Crystals that contain caesium: volume per atom and density

The rows hold 8 crystals that contain caesium. Their volume per atom and density are calculated values, obtained with PBE in VASP 6.6.1. Unlike the other values, mean atomic mass is taken directly from the formula.

```
crystal,structure,volume per atom (Å³),mean atomic mass (u),density (g/cm³)
Cs2H3,P-62m,39.4,53.8,2.27
CsC2,P3_121,33.4,52.3,2.60
CsGaH4,Pnma,21.0,34.4,2.72
CsSe,NiAs type,48.2,105.9,3.65
CsGe2S2,Pmc2_1,30.3,68.5,3.75
CsTaAlP3,P-6m2,22.3,72.3,5.39
CsTlSe2,P6_3/mmc,33.9,123.8,6.07
CsTa,P4/mmm,31.6,156.9,8.24
```

Sort the rows by mean atomic mass, and the density mostly rises along with it. Exceptions exist. Take Cs2H3: its mean atomic mass, 53.8 u, is higher than that of CsGaH4, 34.4 u. Yet its density, 2.27 g/cm³, is lower than that of CsGaH4, 2.72 g/cm³.

Why is Cs2H3 the less dense one? Its atoms occupy more volume, 39.4 Å³ against 21.0 Å³ for CsGaH4. That outweighs their greater mass, since density is mass over volume. The highest density belongs to CsTa (8.24 g/cm³), and the lowest density to Cs2H3 (2.27 g/cm³).